Using r2SCAN+D3(BJ)-ATM in the unnamed plane-wave code, we calculate the surface energy, ionisation energy and mean nearest-neighbour distance for each of 13 films with (010) faces. The table shows the values.

```
crystal,crystal structure,film,surface energy (J/m²),ionisation energy (eV),mean nearest-neighbour distance (Å)
Na2LiRh3O6(010),C2/m,9.4 Å,2.20,3.630,2.053
YScInN3(010),Imm2,4.7 Å,1.18,3.875,2.245
SrCaZn4P4(010),C2/m,8.0 Å,0.94,4.163,2.480
ScIn2Cu3O6(010),C2/m,14.8 Å,1.21,4.273,1.895
Nb2Se3(010),P2_1/m,3.4 Å,0.81,4.819,2.516
Mg3Cd2O5(010),Immm,4.4 Å,1.00,5.213,2.141
AlGa4InN6(010),Cm,9.8 Å,2.01,6.230,1.898
TaNbO5(010),P2_1/m,9.6 Å,0.99,6.448,1.871
In2O3(010),Pbcn,5.5 Å,1.65,6.495,2.079
LaTaO4(010),P2/c,5.7 Å,0.79,7.083,1.962
NbVO5(010),Cm,7.4 Å,0.61,7.310,1.727
HfSiO4(010),Cmmm,13.0 Å,1.54,7.494,1.837
NbGaO4(010),P2/c,11.1 Å,1.37,7.715,1.886
```

The ionisation energy is highest for NbGaO4(010), at 7.715 eV, and lowest for Na2LiRh3O6(010), at 3.630 eV. The ionisation energy tends to fall as the mean nearest-neighbour distance rises: where the mean nearest-neighbour distance is larger, the ionisation energy is mostly lower. Nb2Se3(010) and Na2LiRh3O6(010) go against this tendency. The mean nearest-neighbour distance of Nb2Se3(010) is larger (2.516 Å against 2.053 Å), yet its ionisation energy is higher (4.819 eV against 3.630 eV). ScIn2Cu3O6(010) and AlGa4InN6(010) have nearly the same mean nearest-neighbour distance (1.895 Å and 1.898 Å), but clearly different values of ionisation energy: 4.273 eV and 6.230 eV.